## Calculated maximum gap near the Fermi level, substitution energy, distance to the site's neighbours and change in volume per atom for boron-doped crystals

We ran r2SCAN calculations in VASP 6.6.1 on 12 boron-doped crystals, and the table shows the resulting maximum gap near the Fermi level, substitution energy, distance to the site's neighbours and change in volume per atom.

```
crystal    crystal structure                     defect  max. gap near the Fermi level (eV)  substitution energy (eV)  mean distance to neighbours (Å)  change in volume (%)
SiC                 wurtzite  B-doped, cell of 36 atoms                                 2.3                     2.575                            1.938                 1.322
HfSi4C5                  I-4  B-doped, cell of 40 atoms                                 1.6                     2.052                            2.018                 1.129
GeC              zinc blende  B-doped, cell of 32 atoms                                 1.7                     0.977                            2.009                 1.102
C                       Ia-3  B-doped, cell of 32 atoms                                 2.3                     1.458                            1.633                 0.839
SiSn5C6                 P31m  B-doped, cell of 36 atoms                                 1.5                     0.756                            2.181                 0.815
AlN                rock salt  B-doped, cell of 32 atoms                                 3.7                     3.589                            1.916                 0.544
Si3Ge                  P-6m2  B-doped, cell of 32 atoms                                 0.5                     0.908                            2.108                -2.817
ZnAlGaS4                 I-4  B-doped, cell of 35 atoms                                 3.4                     4.086                            1.975                -2.932
Si5GeSnC5                 R3  B-doped, cell of 24 atoms                                 1.7                     1.640                            1.697                -2.934
Ga3AlN4                P-43m  B-doped, cell of 32 atoms                                 2.8                     2.321                            1.653                -3.123
SiGe5N8                 R-3m  B-doped, cell of 28 atoms                                 2.7                     2.193                            1.733                -3.286
Si5Ge6Sn                  Pm  B-doped, cell of 24 atoms                                 0.3                     1.024                            2.164                -3.424
```

Looking at the distance to the site's neighbours, the values span from 1.633 Å for B-doped C to 2.181 Å for B-doped SiSn5C6. As a rule of thumb for this table, a larger maximum gap near the Fermi level goes along with a smaller distance to the site's neighbours, though not in every case. One exception to this is B-doped AlN, which has a larger maximum gap near the Fermi level than B-doped C (3.7 eV against 2.3 eV), yet its distance to the site's neighbours of 1.916 Å is larger than the 1.633 Å of B-doped C. Taken as a group, the 3 crystals that contain nitrogen have a mean distance to the site's neighbours of 1.767 Å, the others one of 1.969 Å.

These energies describe neutral defects, where atoms are exchanged with the pure elements.